**Results for crystals that contain zinc: Young's modulus, density and Debye temperature**

Listed below are 20 crystals that contain zinc with their Young's modulus, density and Debye temperature, as obtained from Stillinger-Weber calculations in LAMMPS.

```
crystal            Young's modulus (GPa)  density (g/cm³)  elastic Debye temperature (K)
ZnHg2Te2S (Imm2)                   45.70             7.31                            166
ZnCdHg3Te4Se (Cm)                  46.58             7.24                            164
ZnCdHg2Te4 (Cm)                    45.73             6.99                            164
ZnCdHg2Te4 (Pmm2)                  45.23             6.99                            163
ZnCd3HgSe5 (Cm)                    72.20             6.20                            236
Zn5HgTe6 (Pm)                      52.60             6.13                            195
Zn3Cd5Te8 (Cm)                     53.35             5.81                            197
Zn2CdTe3 (Cmc2_1)                  53.20             5.75                            201
Zn4CdTe4Se (R3m)                   57.75             5.68                            215
ZnTe (wurtzite)                    53.36             5.64                            206
Zn3CdTe2Se2 (Pm)                   74.45             5.60                            251
Zn5Te4Se (Cm)                      65.46             5.60                            233
Zn4HgSe2S3 (Cm)                    74.83             5.42                            271
Zn3Te2S (Cm)                       85.52             5.26                            280
Zn4Te2SeS (C2)                     86.99             5.23                            286
Zn3TeS2 (Cmc2_1)                   92.42             4.72                            320
Zn3CdSeS3 (R3m)                    96.59             4.60                            338
Zn5CdTeS5 (P3m1)                   86.87             4.57                            317
Zn3Cd4S7 (Imm2)                    92.26             4.57                            330
Zn4CdS5 (I-4m2)                    70.31             4.28                            301
```

For most crystals in the table, a higher Young's modulus is accompanied by a higher Debye temperature. Against this tendency, the Debye temperature of Zn4HgSe2S3 (271 K) is lower than that of Zn4CdS5 (301 K), even though the Young's modulus of Zn4HgSe2S3 (74.83 GPa) is higher than that of Zn4CdS5 (70.31 GPa). Of all entries, Zn3CdSeS3 has the highest Debye temperature, at 338 K, and ZnCdHg2Te4 (Pmm2) the lowest, at 163 K.

It is not shown by calculations of this type that all of these crystals can be made. Some have so far only been described on paper.